For 10 crystals of four elements, density and mean nearest-neighbour distance were calculated with r2SCAN in GPAW and are tabulated below. The column of mean atomic mass needs no calculation, since the formula fixes it.

```
crystal      structure  density (g/cm³)  mean atomic mass (u)  mean nearest-neighbour distance (Å)
CaTiSO2         P4/mmm            3.415                 30.40                               2.2024
AlIn5As4P2        Pmm2            5.043                 80.23                               2.5347
NaCuSnN2         P-4m2            5.009                 46.65                               2.2386
TiTaSi2Ge2        F222            7.889                 71.71                               2.5738
Ba2TiPbO6        Fm-3m            7.321                 62.57                               2.1861
Cs2PbPBr          Cmmm            4.450                116.78                               3.1156
TaNbMo2P4         Amm2            8.061                 73.71                               2.4779
AlGa5As2N4        P3m1            5.436                 48.46                               2.0295
Al2Ga3InAs6       P3m1            4.816                 68.96                               2.4753
AlAgPtRh          Pmmm           11.998                108.21                               2.7084
```

Crystals whose mean atomic mass is higher tend to have a larger mean nearest-neighbour distance as well. An exception: Ba2TiPbO6 has the higher mean atomic mass (62.57 u against 46.65 u for NaCuSnN2) but a smaller mean nearest-neighbour distance (2.1861 Å against 2.2386 Å).